Here are surface energy, electron affinity and mean nearest-neighbour distance for 14 films with (111) faces. The calculations used r2SCAN and were carried out in VASP.

| crystal | crystal structure | film | surface energy (J/m²) | electron affinity (eV) | mean nearest-neighbour distance (Å) |
|---|---|---|---|---|---|
| Cu2O(111) | Pn-3m | 9.7 Å | 1.0 | 4.15 | 1.839 |
| CeO2(111) | fluorite | 6.3 Å | 0.9 | 4.42 | 2.308 |
| Ag2O(111) | Pn-3m | 10.9 Å | 0.7 | 4.52 | 2.059 |
| Mg2Sn(111) | antifluorite | 11.7 Å | 0.5 | 2.97 | 2.878 |
| SrF2(111) | fluorite | 13.2 Å | 0.4 | 0.87 | 2.497 |
| Li2Se(111) | antifluorite | 6.9 Å | 0.3 | 1.07 | 2.552 |
| BaCl2(111) | fluorite | 8.4 Å | 0.2 | 1.30 | 3.149 |
| K2S(111) | antifluorite | 17.2 Å | 0.2 | 0.76 | 3.204 |
| Cs2SeBr6(111) | Fm-3m | 12.3 Å | 0.1 | 4.19 | 2.858 |
| K2PtBr6(111) | Fm-3m | 17.3 Å | 0.1 | 5.06 | 2.723 |
| Cs2SnBr6(111) | Fm-3m | 18.7 Å | 0.1 | 4.59 | 2.898 |
| Cs2SnI6(111) | Fm-3m | 20.0 Å | 0.1 | 5.28 | 3.157 |
| Cs2TeI6(111) | Fm-3m | 20.1 Å | 0.1 | 4.26 | 3.217 |
| Cs2ZrI6(111) | Fm-3m | 6.7 Å | 0.1 | 3.66 | 3.119 |

A larger mean nearest-neighbour distance tends to go with a lower surface energy. BaCl2(111) and Cs2SeBr6(111) run against this tendency. The mean nearest-neighbour distance of BaCl2(111) is larger, at 3.149 Å against 2.858 Å. Yet its surface energy is higher, at 0.2 J/m² against 0.1 J/m². Mg2Sn(111) and Cs2SnBr6(111) share almost the same mean nearest-neighbour distance: 2.878 Å against 2.898 Å. Their surface energy differs clearly: 0.5 J/m² against 0.1 J/m².